**Distance to the site's neighbours and maximum gap near the Fermi level of palladium-doped crystals**

The following table gives the distance to the site's neighbours and maximum gap near the Fermi level of 9 palladium-doped crystals. The values are results of r2SCAN calculations carried out in the unnamed code.

```
crystal    crystal structure                      defect  mean distance to neighbours (Å)  max. gap near the Fermi level (eV)
ZnTe                wurtzite  Pd-doped, cell of 36 atoms                            2.638                                1.41
Bi2SeO2               I4/mmm  Pd-doped, cell of 25 atoms                            2.527                                1.21
ZnS                 wurtzite  Pd-doped, cell of 36 atoms                            2.406                                1.67
Cu2ZnSnS4                I-4  Pd-doped, cell of 32 atoms                            2.393                                0.32
CaF2                fluorite  Pd-doped, cell of 24 atoms                            2.348                                3.44
PtS                 P4_2/mmc  Pd-doped, cell of 32 atoms                            2.333                                0.69
LiF                rock salt  Pd-doped, cell of 54 atoms                            2.255                                3.16
BiFeO3                   R3c  Pd-doped, cell of 30 atoms                            2.092                                0.65
AlCuO2              P6_3/mmc  Pd-doped, cell of 32 atoms                            1.995                                1.22
```

The largest maximum gap near the Fermi level belongs to Pd-doped CaF2 (3.44 eV) and the smallest to Pd-doped Cu2ZnSnS4 (0.32 eV). No clear relation between the distance to the site's neighbours and the maximum gap near the Fermi level appears in this table.

For the 3 crystals that contain sulfur, the mean maximum gap near the Fermi level comes to 0.89 eV. The remaining crystals average 1.85 eV. Pd-doped CaF2 and Pd-doped PtS are close in distance to the site's neighbours, at 2.348 Å and 2.333 Å, yet distinctly apart in maximum gap near the Fermi level, at 3.44 eV and 0.69 eV.